Table of lattice parameter b, density, lattice parameter a and minimum direct gap, crystals of space group Pbcm that contain nitrogen

The table holds calculated lattice parameter b, density, lattice parameter a and minimum direct gap of 8 crystals of space group Pbcm that contain nitrogen. Method: PBEsol. Program: VASP.

| crystal | b (Å) | density (g/cm³) | a (Å) | minimum direct gap (eV) |
|---|---|---|---|---|
| RbC2N3 | 6.54 | 2.35 | 8.56 | 4.6 |
| NaCSN | 5.65 | 1.93 | 7.41 | 4.1 |
| KTeCN | 6.86 | 3.22 | 7.32 | 2.7 |
| CsCSN | 7.00 | 3.07 | 6.99 | 4.0 |
| KSeCN | 6.70 | 2.71 | 6.89 | 3.6 |
| RbCSN | 6.77 | 2.62 | 6.80 | 4.1 |
| KCSN | 6.57 | 1.97 | 6.66 | 4.0 |
| KCNO | 6.08 | 2.11 | 6.02 | 4.7 |

The lattice parameter a is largest for RbC2N3 (8.56 Å) and smallest for KCNO (6.02 Å). The density and the lattice parameter a show no clear relation in this table. 4 crystals contain potassium. Their mean lattice parameter a is 6.72 Å. For the others it is 7.44 Å. Going down the group, the lattice parameter a changes direction: NaCSN 7.41 Å, KCSN 6.66 Å, RbCSN 6.80 Å, CsCSN 6.99 Å.